Using VASP 6.6.1 with r2SCAN, I calculated the lattice parameter c and elastic constant C44 of 6 crystals of space group I-4 that contain oxygen, as listed below.

| crystal | c (Å) | C44 (GPa) |
|---|---|---|
| AlSbO4 | 7.90 | 9 |
| AlAsO4 | 7.57 | 15 |
| BeTeO4 | 7.36 | 17 |
| GaPO4 | 7.43 | 18 |
| BeSO4 | 6.91 | 38 |
| AlNO4 | 6.41 | 39 |

There was a general tendency for a higher elastic constant C44 to go with a smaller lattice parameter c. This did not hold for GaPO4 compared with BeTeO4. With a higher elastic constant C44 of 18 GPa against 17 GPa, GaPO4 still had a larger lattice parameter c, 7.43 Å against 7.36 Å.